**Computed density, volume per atom and formation energy of crystals of three elements**

For 13 crystals of three elements, the density, volume per atom and formation energy were calculated with MACE-MPA-0+D3(BJ) using MACE 0.3.16, and the results are collected in the table. The mean atomic mass was derived from the formula of each crystal rather than calculated.

| crystal | structure | density (g/cm³) | volume per atom (Å³) | formation energy (eV/atom) | mean atomic mass (u) |
|---|---|---|---|---|---|
| NbCu3Te4 | P-43m | 6.5 | 25.2 | −0.1949 | 99.24 |
| In3AsP2 | Cc | 5.0 | 26.7 | −0.1846 | 80.22 |
| AlInAs2 | F-43m | 4.8 | 25.5 | −0.2733 | 72.91 |
| Lu3NbO7 | Cmcm | 8.8 | 12.5 | −3.5454 | 66.35 |
| CsNiCl3 | P6_3/mmc | 3.7 | 26.8 | −1.4097 | 59.59 |
| CdSnO3 | R-3 | 7.0 | 13.2 | −1.6734 | 55.82 |
| HfTiO4 | P-4m2 | 7.7 | 10.4 | −3.3907 | 48.39 |
| ScInN2 | Imma | 6.6 | 11.9 | −0.9676 | 46.95 |
| Zr3GeO8 | P-4m2 | 5.8 | 11.2 | −3.0066 | 39.52 |
| Zr3GeO8 | Amm2 | 5.8 | 11.2 | −3.0385 | 39.52 |
| KScO2 | I4_1/amd | 3.5 | 13.9 | −2.6737 | 29.01 |
| AlGaO3 | R-3c | 5.2 | 9.3 | −2.5768 | 28.94 |
| NaNO3 | R-3c | 2.2 | 12.6 | −1.1841 | 17.00 |

The formation energy and the volume per atom mostly rose together: crystals with a higher formation energy generally showed a larger volume per atom. Comparing AlGaO3 with Lu3NbO7 went against the tendency: the formation energy of AlGaO3 was higher (−2.5768 eV/atom against −3.5454 eV/atom), yet its volume per atom was smaller (9.3 Å³ against 12.5 Å³). ScInN2 and KScO2 were a further exception: ScInN2 had the higher formation energy of the two (−0.9676 eV/atom against −2.6737 eV/atom), yet its volume per atom was smaller than that of KScO2 (11.9 Å³ against 13.9 Å³). Splitting the table gave a mean volume per atom of 11.8 Å³ for the 8 crystals that contain oxygen and of 23.2 Å³ for the rest. CsNiCl3 gave the largest volume per atom of all the crystals listed (26.8 Å³), and AlGaO3 gave the smallest volume per atom (9.3 Å³).